### Mean nearest-neighbour distance, degree of spin polarisation near the Fermi level and maximum atomic spin moment of crystals that contain selenium

The table lists the mean nearest-neighbour distance, degree of spin polarisation near the Fermi level and maximum atomic spin moment of 12 crystals that contain selenium, calculated with PBE in VASP.

| crystal | structure | mean nearest-neighbour distance (Å) | degree of spin polarisation (%) | max. spin moment of an atom (μB) |
|---|---|---|---|---|
| Ga2FeSe4 | I-42m | 2.4445 | 100 | 3.2 |
| K2FeCoSe4 | C2 | 2.6034 | 82 | 2.8 |
| Hf2TiSe6 | Immm | 2.7383 | 62 | 0.6 |
| Ga2NiSe4 | I-42m | 2.3994 | 61 | 1.1 |
| Mn2BeSeS2 | P3m1 | 2.2889 | 45 | 4.3 |
| FeCuSe2 | P3m1 | 2.3800 | 36 | 3.2 |
| TaFePb2Se6 | Fm-3m | 2.7011 | 32 | 3.1 |
| KNaCo4Se4 | C2/m | 2.5326 | 30 | 0.9 |
| CrMoSe6 | Fm-3m | 2.4153 | 25 | 2.0 |
| VWSe4 | Cmmm | 2.4830 | 13 | 0.8 |
| MnSnSe3 | R3 | 2.5887 | 11 | 4.0 |
| MnCrSe2 | P-3m1 | 2.6299 | 7 | 3.9 |

For these crystals, knowing the maximum atomic spin moment says little about the degree of spin polarisation near the Fermi level. In this set, the degree of spin polarisation near the Fermi level is highest for Ga2FeSe4 (100 %) and lowest for MnCrSe2 (7 %).